# Crystals of space group Pm that contain selenium: calculated longitudinal speed of sound and Debye temperature

For 13 crystals of space group Pm that contain selenium, the longitudinal speed of sound and Debye temperature given below were computed with MACE 0.3.16 at the MACE-MPA-0 level. Values of the mean atomic mass follow from the formula of each crystal and are not calculation results.

<table>
<tr><th>crystal</th><th>longitudinal speed of sound (km/s)</th><th>mean atomic mass (u)</th><th>elastic Debye temperature (K)</th></tr>
<tr><td>MgHg5Se3S3</td><td>3.1</td><td>113.4</td><td>160</td></tr>
<tr><td>TiTaTe2Se2</td><td>2.4</td><td>107.0</td><td>161</td></tr>
<tr><td>Zn3HgTe2Se2</td><td>3.4</td><td>101.2</td><td>197</td></tr>
<tr><td>ZnCd2HgSe4</td><td>3.3</td><td>100.8</td><td>176</td></tr>
<tr><td>TiSbTe2Se2</td><td>2.1</td><td>97.1</td><td>126</td></tr>
<tr><td>MgCd5Se3S3</td><td>3.7</td><td>76.6</td><td>195</td></tr>
<tr><td>Zn4TeSe2S</td><td>4.1</td><td>72.4</td><td>246</td></tr>
<tr><td>MgCdCu4Si2Se8</td><td>4.1</td><td>67.4</td><td>238</td></tr>
<tr><td>MgZn5Se3S3</td><td>4.7</td><td>57.0</td><td>293</td></tr>
<tr><td>Na10In2Se7S</td><td>3.2</td><td>52.2</td><td>190</td></tr>
<tr><td>Mg6TeSe3S2</td><td>4.9</td><td>47.9</td><td>268</td></tr>
<tr><td>Mg8TeSeS6</td><td>5.4</td><td>37.1</td><td>296</td></tr>
<tr><td>Ca4Se3SO12</td><td>5.4</td><td>31.1</td><td>386</td></tr>
</table>

The series MgZn5Se3S3 4.7 km/s, MgCd5Se3S3 3.7 km/s, MgHg5Se3S3 3.1 km/s, which differs only in one element taken from successive periods of the same group, shows a steady decrease in longitudinal speed of sound. With some exceptions, the crystals with a higher Debye temperature also show a higher longitudinal speed of sound. One departure from the trend concerns TiTaTe2Se2 and MgHg5Se3S3: the Debye temperature of TiTaTe2Se2 is higher (161 K versus 160 K), yet its longitudinal speed of sound (2.4 km/s) is lower than that of MgHg5Se3S3 (3.1 km/s).

These results do not show that every crystal considered can be synthesised. Several of the structures are hypothetical.